# Tabulated net spin moments per atom for crystals that contain oxygen

In the table that follows, 6 crystals that contain oxygen are listed together with their net spin moments per atom, as calculated with LDA+U in GPAW 26.7.0. Prior to these calculations, the structures had been relaxed with r2SCAN+rVV10. Unlike the other quantities, the mean atomic mass follows from the formula and is not a calculated result.

| crystal | structure | mean atomic mass (u) | net moment per atom (μB) |
|---|---|---|---|
| CoMoTeO6 | P2_12_12 | 42.1 | 0.333 |
| CoH2O2 | P-3m1 | 18.6 | 0.600 |
| NiO | rock salt | 37.3 | 1.000 |
| Cr2SBr2O | Pmm2 | 52.0 | 1.000 |
| Cr2SI2O | Pmm2 | 67.6 | 1.000 |
| Cr2TeI2O | Pmm2 | 83.6 | 1.076 |

The largest net spin moment per atom in the table is found for Cr2TeI2O (1.076 μB), and the smallest net spin moment per atom for CoMoTeO6 (0.333 μB). As a rule, though not without exceptions, the crystals with the higher mean atomic masses are also those with the larger net spin moments per atom. The tendency does not hold for CoMoTeO6 and CoH2O2. Here CoMoTeO6 has the higher mean atomic mass (42.1 u, against 18.6 u for CoH2O2), but its net spin moment per atom, 0.333 μB, is smaller than the 0.600 μB found for CoH2O2. Averaged over the 3 crystals that contain chromium, the net spin moment per atom amounts to 1.025 μB. For the rest of the table the corresponding mean is 0.644 μB.